For 11 point defects in crystals that contain cadmium, maximum atomic spin moment and maximum gap near the Fermi level were calculated with PBEsol in Quantum ESPRESSO and are tabulated below.

```
crystal    crystal structure                                                                 defect  max. spin moment of an atom (μB)  max. gap near the Fermi level (eV)
Ga2CdO4               spinel                                                                12.5% N                               0.5                                0.75
Zn4CdSe4S                R3m                                             Sb-doped, cell of 30 atoms                               0.2                                0.77
MgZn2CdO4                 Pm                                           Cd vacancy, cell of 31 atoms                               0.3                                1.04
Mg3CdS4                  R3m  Cd vacancy, −1.5% biaxial strain in the (111) plane, cell of 31 atoms                               0.3                                2.53
MgTi2CdO6                 R3                                             Ta-doped, cell of 40 atoms                               0.1                                3.19
CdGeH2O4                  Pm                              H vacancy (site 2 of 2), cell of 31 atoms                               0.3                                1.37
Be3CdO4                   Pm                                             Ag-doped, cell of 32 atoms                               0.3                                1.43
Cd2SeS                 P-4m2                                                               12.5% Mn                               4.0                                0.37
CdSeO3                  Pnma                                                                4.17% N                               0.4                                2.27
CdHgPI                  Pmm2                                           Hg vacancy, cell of 31 atoms                               0.4                                0.48
ZnIn4CdO8              F-43m                                                                6.25% N                               0.5                                0.39
```

Broadly, a crystal with a larger maximum atomic spin moment has a smaller maximum gap near the Fermi level. One case against the tendency is CdSeO3 with 4.17% N versus Sb-doped Zn4CdSe4S: maximum atomic spin moment 0.4 μB against 0.2 μB, but maximum gap near the Fermi level 2.27 eV against 0.77 eV, so the maximum gap near the Fermi level of CdSeO3 with 4.17% N is larger.